## Calculated maximum atomic spin moment and density of states near the Fermi level: point defects in crystals that contain manganese

Let me start with what is in the table: 10 point defects in crystals that contain manganese and their maximum atomic spin moment and density of states near the Fermi level, each value from a VASP calculation with PBE.

| crystal | crystal structure | defect | max. spin moment of an atom (μB) | DOS within 0.4 eV of the Fermi level (states/eV per atom) |
|---|---|---|---|---|
| CsMn2P2 | I4/mmm | Se-doped, cell of 25 atoms | 1.9 | 0.7 |
| Mn3Co3Ge2 | Amm2 | 12.5% Zn | 2.0 | 1.2 |
| Ta3Mn3Sb2 | Pmm2 | Mn-on-Sb antisite (site 1 of 2), cell of 32 atoms | 2.6 | 0.8 |
| Li2MnNiO4 | I-4m2 | Ni-on-Mn antisite, cell of 32 atoms | 3.2 | 0.3 |
| MnCuAs | Pnma | As-on-Cu antisite, cell of 24 atoms | 3.4 | 0.6 |
| MnTe2 | Pa-3 | 6.25% Bi | 3.6 | 0.7 |
| MnPd | P4/mmm | Mn-on-Pd antisite, cell of 32 atoms | 3.8 | 0.5 |
| MnAu2 | I4/mmm | Mn vacancy, cell of 26 atoms | 3.9 | 0.4 |
| MnZnPd4 | P2_1/m | Mn-on-Pd antisite (next to 2 Mn, 8 Pd and 3 Zn), cell of 24 atoms | 3.9 | 0.4 |
| MnCrTl2Cl6 | P4/mmm | 8.33% O | 4.4 | 0.2 |

Of all the crystals here, MnCrTl2Cl6 with 8.33% O gives the largest maximum atomic spin moment, 4.4 μB, and Se-doped CsMn2P2 the smallest maximum atomic spin moment, 1.9 μB. As a rough rule in this table, a higher density of states near the Fermi level goes along with a smaller maximum atomic spin moment, with some exceptions. Take the Mn-on-Pd antisite in MnPd and the Ni-on-Mn antisite in Li2MnNiO4, though. The density of states near the Fermi level of the Mn-on-Pd antisite in MnPd is higher, 0.5 states/eV per atom to 0.3 states/eV per atom, but its maximum atomic spin moment, at 3.8 μB, is larger than the 3.2 μB of the Ni-on-Mn antisite in Li2MnNiO4.